# Minimum direct gaps of crystals of space group P-4m2 from calculation

Using PySCF with PBE0, we calculated the minimum direct gaps of 17 crystals of space group P-4m2, and the results are collected in the table. Before the calculations, each structure was relaxed with PBEsol. Unlike the other columns, the mean atomic mass comes directly from the formula, not from calculation.

```
crystal     mean atomic mass (u)  minimum direct gap (eV)
In2SbP                        96                    0.939
HgCdSe2                      118                    1.030
Ga2SbAs                       84                    1.169
In3CuP2Te2                    91                    1.226
Si3Sn                         51                    1.799
Cd2TeSe                      108                    1.829
Al2SbP                        52                    1.897
CuAgCl2                       61                    2.098
AlBP2                         25                    2.250
ZnCdSe2                       84                    2.308
Zn2TeSe                       84                    2.392
Ga2AsP                        61                    2.563
Al3InAs2P2                    51                    2.741
InBN2                         38                    2.755
Al4AsP3                       34                    2.974
CdZnS2                        60                    3.098
ScInN2                        47                    3.654
```

Sorting by mean atomic mass shows a tendency: the higher the mean atomic mass, the smaller the minimum direct gap, with some departures. For CdZnS2 (mean atomic mass 60 u, minimum direct gap 3.098 eV) and AlBP2 (mean atomic mass 25 u, minimum direct gap 2.250 eV), the tendency fails: the higher mean atomic mass belongs to CdZnS2, yet its minimum direct gap is larger. Mean minimum direct gap: 1.335 eV for the 3 crystals that contain antimony, 2.337 eV for the others.